Point defects in crystals that contain magnesium: outward shift of the neighbours and maximum shift of a host atom

We run LDA calculations in VASP on 12 point defects in crystals that contain magnesium and collect their outward shift of the neighbours and maximum shift of a host atom in the table below.

```
crystal	crystal structure	defect	mean outward shift of neighbours (Å)	max. shift of a host atom (Å)
Mg2TiGeO6	R3	Ti-on-Ge antisite, cell of 40 atoms	0.039	0.06
MgB2	P6/mmm	B vacancy, cell of 23 atoms	0.312	0.31
Mg4Te3Se	P3m1	Mg vacancy (site 3 of 4), −1% biaxial strain in the (0001) plane, cell of 31 atoms	-0.108	0.49
Mg2Sn	antifluorite	Mg vacancy, cell of 23 atoms	-0.025	0.06
SrMg4Ti	P-6m2	Sr vacancy, cell of 35 atoms	-0.054	0.32
Mg3Sn	Cu3Au type	Sn-on-Mg antisite, cell of 32 atoms	0.033	0.09
MgAl2	P-3m1	Al-on-Mg antisite, cell of 27 atoms	-0.026	0.03
MgSn2Br6	P-31m	Br vacancy, cell of 26 atoms	-0.215	0.47
Mg2ZnCdO4	P3m1	Zn vacancy, cell of 31 atoms	0.232	0.39
MgCuO2	I4_1/amd	Cu vacancy, cell of 31 atoms	0.163	0.18
Mg2SiSnN4	I-4	Mg-on-Si antisite, cell of 32 atoms	0.251	0.25
Mg2PtO4	Imma	Mg vacancy (4-fold site), cell of 27 atoms	0.091	0.14
```

The maximum shift of a host atom runs from 0.03 Å for the Al-on-Mg antisite in MgAl2 up to 0.49 Å for the Mg vacancy in Mg4Te3Se. Sorting by maximum shift of a host atom doesn't sort the crystals by outward shift of the neighbours in any clear way.